**The densities of states near the Fermi level of crystals that contain germanium**

This table brings together 7 crystals that contain germanium and their densities of states near the Fermi level. The numbers come from AM05 calculations run in ABINIT. The crystal structures had been relaxed beforehand with r2SCAN. The mean atomic mass is fixed by the formula, so it is not a calculated result like the rest.

| crystal | structure | mean atomic mass (u) | DOS within 0.2 eV of the Fermi level (states/eV per atom) |
|---|---|---|---|
| GeSn | wurtzite | 96 | 0.038 |
| W2MoSi5Ge | Cm | 75 | 0.097 |
| TaSiGe | P3_212 | 94 | 0.352 |
| TiSiGe | Fdd2 | 50 | 0.372 |
| GeSn | Amm2 | 96 | 0.394 |
| GeC | rock salt | 42 | 0.422 |
| GeSn | NiAs type | 96 | 0.541 |

Looking down the density of states near the Fermi level column, the largest value belongs to GeSn (NiAs type) (0.541 states/eV per atom) and the smallest to GeSn (wurtzite) (0.038 states/eV per atom). We looked for a connection between the mean atomic mass and the density of states near the Fermi level in these data, but there is no clear one.